# Crystals that contain tin: density and minimum optical phonon frequency

This table gathers 13 crystals that contain tin and gives the density and minimum optical phonon frequency of each, as PBEsol predicts them in VASP.

```
crystal,structure,density (g/cm³),min. optical phonon at Γ (cm⁻¹)
Sn2SbI,P3m1,5.39,54.6
Si5Sn2Pb,Cmm2,4.79,32.0
CdCu2SnSe4,I-42m,5.81,44.7
Si3SnO8,P-4,2.80,23.3
Na2AuSn,F-43m,7.16,68.4
SiGe2Sn,I-42d,4.95,61.6
SnO2,C2/c,5.19,-107.2
TiSnS4,Imma,3.85,-152.9
ZrFe2Sn,Heusler,9.15,205.5
Mg3Sn2O5,I4/mmm,4.68,-25.4
SiGe4SnN8,R3m,6.38,149.0
ZnSnN2,R3m,6.51,91.3
CoPtSn4,P4/mmm,9.75,78.6
```

No crystal here has a density above that of CoPtSn4, 9.75 g/cm³, and none falls below that of Si3SnO8, 2.80 g/cm³. Where the minimum optical phonon frequency is higher, the density tends to be higher too. The trend does not hold for Si5Sn2Pb and SnO2. The minimum optical phonon frequency of Si5Sn2Pb (32.0 cm⁻¹) exceeds that of SnO2 (−107.2 cm⁻¹), while the density of Si5Sn2Pb (4.79 g/cm³) is lower than the 5.19 g/cm³ of SnO2. Negative numbers in the phonon column do not describe real vibrations. They represent imaginary frequencies, which reveal that the structure is unstable in this form.